Below are the maximum atomic spin moment and band gap of 7 films that contain oxygen. None of these numbers comes from experiment. They were all calculated in GPAW 26.7.0 at the PBE+U level. The structures used here were not relaxed with the same method. They had been relaxed with PBEsol first.

```
crystal        crystal structure                     film  max. spin moment of an atom (μB)  band gap (eV)
MnWO4(001)                  P2/c                   10.0 Å                               4.5            1.9
NbVO4(110)                I4_1md                    4.7 Å                               1.8            1.6
VO2(001)                P4_2/mnm                    5.6 Å                               1.0            1.2
FeCoSnO3(001)                  –  13 Å, Sn at the surface                               3.7            0.0
Fe2O3(0001)                 R-3c                    8.8 Å                               4.1            0.0
MnO(001)               rock salt                   10.8 Å                               4.5            0.0
CoO(001)               rock salt                    4.2 Å                               2.6            0.0
```

In this table, knowing the band gap of a crystal tells you little about its maximum atomic spin moment. The two are not clearly linked.